## Computed net spin moment per atom and density of states near the Fermi level in crystals that contain boron

For 6 crystals that contain boron, we collect here the net spin moment per atom and density of states near the Fermi level as obtained from revTPSS calculations carried out in VASP 6.6.1. Before these calculations, the crystal structures had been relaxed with PBEsol. The column for mean atomic mass is derived from the chemical formula rather than from the calculations.

| crystal | structure | mean atomic mass (u) | net moment per atom (μB) | DOS within 0.2 eV of the Fermi level (states/eV per atom) |
|---|---|---|---|---|
| TaMn2B6 | P6/mmm | 39.52 | 0.38 | 0.294 |
| MnCoB2 | P2_1/m | 33.87 | 0.50 | 0.575 |
| Fe3NiB2 | Fmm2 | 41.31 | 1.06 | 0.581 |
| FeCoB2 | P2_1/m | 34.10 | 0.27 | 0.589 |
| FeCoPt2B2 | Fmm2 | 87.76 | 0.62 | 0.628 |
| FeCoNi2B2 | Fmm2 | 42.30 | 0.54 | 0.841 |

On the whole, the mean atomic mass is higher where the net spin moment per atom is larger, although the trend is not strict. An example of an exception is provided by MnCoB2 and TaMn2B6. The net spin moment per atom is larger for MnCoB2 (0.50 μB) than for TaMn2B6 (0.38 μB), but the mean atomic mass is lower for MnCoB2, at 33.87 u against 39.52 u. The largest net spin moment per atom in the table belongs to Fe3NiB2 (1.06 μB), and the smallest to FeCoB2 (0.27 μB).